For 13 sheets that contain selenium, the ionisation energy, band gap and electron affinity were calculated with PBE using GPAW. The results are given in the table. Structural relaxation was carried out beforehand with PBE+D3(BJ).

```
crystal            form  ionisation energy (eV)  band gap (eV)  electron affinity (eV)
HfTiSe2S2  single layer                     5.5          0.000                   5.439
HfSe2          5 layers                     5.4          0.284                   5.126
HfPt3Se8       2 layers                     5.0          0.314                   4.706
ZrSe2          2 layers                     6.0          0.344                   5.642
ZrHf3Se8       2 layers                     5.4          0.347                   5.102
GeSn2Se6       2 layers                     5.8          0.356                   5.445
PtSnSe4        3 layers                     5.2          0.372                   4.875
SnSe2          3 layers                     5.7          0.659                   5.036
Sb2Se3         2 layers                     4.8          0.786                   3.991
Bi2Te2Se   single layer                     5.4          0.911                   4.439
MoSe2          3 layers                     5.0          0.919                   4.054
W2Se3S         2 layers                     4.7          1.152                   3.558
Sc2CdSe4   single layer                     5.4          1.303                   4.119
```

A larger electron affinity is mostly accompanied by a higher ionisation energy in this table. An exception is PtSnSe4: its electron affinity is larger than that of Sc2CdSe4 (4.875 eV against 4.119 eV), yet its ionisation energy is lower (5.2 eV against 5.4 eV). Of the crystals in the table, ZrSe2 has the largest electron affinity (5.642 eV) and W2Se3S the smallest electron affinity (3.558 eV).